We calculated the outward shift of the neighbours and maximum shift of a host atom of 15 point defects in crystals that contain silicon with PET-OMat-S+D3(BJ), using UPET, and collect the results in the table below.

```
crystal   crystal structure                                               defect  mean outward shift of neighbours (Å)  max. shift of a host atom (Å)
Si4PbC5                 R3m           Si vacancy (site 2 of 4), cell of 29 atoms                                 0.264                          0.297
SiC             zinc blende                   Si-on-C antisite, cell of 54 atoms                                 0.245                          0.245
Si4SnC5                 R3m    Sn-on-Si antisite (site 1 of 4), cell of 40 atoms                                 0.181                          0.257
Si3Ge3N8                 Pm           Ge vacancy (site 1 of 3), cell of 27 atoms                                 0.068                          0.198
ZnSiCl6                 R-3                  Si-on-Zn antisite, cell of 32 atoms                                 0.068                          0.075
SiSnC2               P6_3mc                         Sn vacancy, cell of 31 atoms                                 0.046                          0.159
RuSi                  P2_13                  Si-on-Ru antisite, cell of 32 atoms                                 0.003                          0.201
TiSiC2                 P3m1  C vacancy (next to 3 Si and 1 Ti), cell of 35 atoms                                −0.005                          0.313
BaSi2                P4_332                         Ba vacancy, cell of 47 atoms                                −0.013                          0.106
ZrPtSi                 Pnma                         Zr vacancy, cell of 23 atoms                                −0.034                          0.134
CoSi                  P2_13                         Co vacancy, cell of 31 atoms                                −0.036                          0.108
Si4SN4O                  Cm            N vacancy (site 1 of 2), cell of 29 atoms                                −0.061                          0.180
Si2GeN4               I-42d                  Si-on-Ge antisite, cell of 28 atoms                                −0.092                          0.092
Si5SnC6                  Cm     C-on-Si antisite (site 5 of 5), cell of 24 atoms                                −0.201                          0.227
SiO2                   Fddd            O vacancy (site 2 of 2), cell of 35 atoms                                −0.279                          0.281
```

- The maximum shift of a host atom ranges from 0.075 Å for the Si-on-Zn antisite in ZnSiCl6 to 0.313 Å for the C vacancy in TiSiC2.
- No systematic correlation between the maximum shift of a host atom and the outward shift of the neighbours is apparent in these data.
- Averaged over the 6 crystals that contain carbon, the maximum shift of a host atom is 0.250 Å, against 0.153 Å for the others.